Computed volumes per atom for crystals of space group I4/mmm

Calculated volumes per atom for 8 crystals of space group I4/mmm follow. Method: PBE, program: VASP. Mean atomic mass is not a calculated result. It follows from the formula.

| crystal | mean atomic mass (u) | volume per atom (Å³) |
|---|---|---|
| Al2C | 22 | 11.74 |
| Mg3SnN2 | 37 | 24.53 |
| HfSi2O6 | 37 | 9.07 |
| RbGe2 | 77 | 29.96 |
| Y3Ti | 79 | 27.78 |
| La3O2 | 90 | 39.58 |
| MgTl2O2 | 93 | 29.90 |
| Cs3Ge | 118 | 50.99 |

Volume per atom ranges from 9.07 Å³ for HfSi2O6 to 50.99 Å³ for Cs3Ge. Crystals with a higher mean atomic mass mostly have a larger volume per atom as well. An exception: HfSi2O6 has a higher mean atomic mass than Al2C (37 u, 22 u), while its volume per atom of 9.07 Å³ is smaller than the 11.74 Å³ of Al2C.